A table of lattice parameter a and effective electron mass for crystals of space group P31m

For 13 crystals of space group P31m, we calculated the lattice parameter a and effective electron mass using PBE+D3(BJ) as implemented in VASP, and the results are collected here.

| crystal | a (Å) | electron mass (mₑ) |
|---|---|---|
| Ca6P3Br2Cl | 7.318 | 0.758 |
| La3Sc2GaTe9 | 7.847 | 0.603 |
| Al4Te2SeS | 6.674 | 0.533 |
| Al4TeSe2S | 6.511 | 0.474 |
| Ca6Bi3Br2Cl | 8.077 | 0.228 |
| Mg3Zn2CdSe3S3 | 7.030 | 0.159 |
| Ga6In6TeSe5S6 | 6.629 | 0.118 |
| Ga3In9TeSe6S5 | 6.784 | 0.109 |
| Ga6In6TeSe9S2 | 6.727 | 0.097 |
| GaIn3TeSe2S | 6.902 | 0.090 |
| Al2GaIn3As3P3 | 7.033 | 0.085 |
| Ga3In9TeSe9S2 | 6.857 | 0.082 |
| Ga6In6Te2Se9S | 6.791 | 0.080 |

The effective electron mass is largest for Ca6P3Br2Cl (0.758 mₑ) and smallest for Ga6In6Te2Se9S (0.080 mₑ). No clear trend links the lattice parameter a to the effective electron mass within this table. The mean effective electron mass comes to 0.094 mₑ across the 7 crystals that contain indium, and to 0.459 mₑ across the others. Al4Te2SeS and Ga6In6TeSe5S6 are close in lattice parameter a (6.674 Å, 6.629 Å) yet far apart in effective electron mass (0.533 mₑ, 0.118 mₑ).